The table lists the surface energy and mean nearest-neighbour distance of 10 films that contain nitrogen. All values were calculated with PET-OMat-S in UPET.

| crystal | crystal structure | film | surface energy (J/m²) | mean nearest-neighbour distance (Å) |
|---|---|---|---|---|
| AlN(0001) | P6_3/mmc | 12.6 Å | 0.75 | 1.91 |
| ZrHf2Ti2N5(010) | Imm2 | 6.6 Å | 1.08 | 2.17 |
| ZrN(001) | rock salt | 6.8 Å | 1.15 | 2.25 |
| Nb4CN2(100) | I-4m2 | 8.8 Å | 1.49 | 2.14 |
| ScN(110) | zinc blende | 5.1 Å | 1.54 | 2.05 |
| WMoN(110) | P2/m | 4.9 Å | 1.76 | 2.00 |
| Ga3AlN4(010) | C2/m | 6.0 Å | 1.77 | 1.95 |
| ZrRuN2(11-20) | R-3m | 10.0 Å | 2.41 | 2.14 |
| Ti2CN(11-20) | P-3m1 | 9.0 Å | 2.87 | 2.05 |
| Ti4CN3(11-20) | R-3m | 4.5 Å | 3.03 | 2.07 |

The mean nearest-neighbour distance ranges from 1.91 Å for AlN(0001) to 2.25 Å for ZrN(001). For these crystals, the surface energy and the mean nearest-neighbour distance appear unrelated.